For 9 crystals that contain lithium we have calculated the elastic constant C33 and minimum optical phonon frequency with PET-OMat-S, and the runs were done in UPET 0.3.1. The results are tabulated below.

| crystal | structure | C33 (GPa) | min. optical phonon at Γ (cm⁻¹) |
|---|---|---|---|
| Li3PdRu3O8 | R-3m | 131.18 | -144.9 |
| LiAgSnSb2 | P-4m2 | 39.78 | 31.1 |
| Li2ScVRh4 | R-3m | 213.34 | 98.3 |
| LiYTe2 | R3m | 21.13 | 21.0 |
| Li6CoSb2 | P-62m | 78.64 | 12.1 |
| Li2P2C | I4/mmm | 30.94 | 106.0 |
| LiZrTa | P6_3/mmc | 220.65 | 84.0 |
| LiY3Hg2Pd2 | R-3m | 34.03 | 38.5 |
| Li2Al4NiPt | R-3m | 249.86 | 99.4 |

In this table there is no clear relation between minimum optical phonon frequency and elastic constant C33. For minimum optical phonon frequency, the extremes are Li2P2C at 106.0 cm⁻¹ and Li3PdRu3O8 at -144.9 cm⁻¹, the former being the highest and the latter the lowest in the set. Negative frequencies in the phonon table stand for imaginary frequencies, which means the structure is not stable in this form.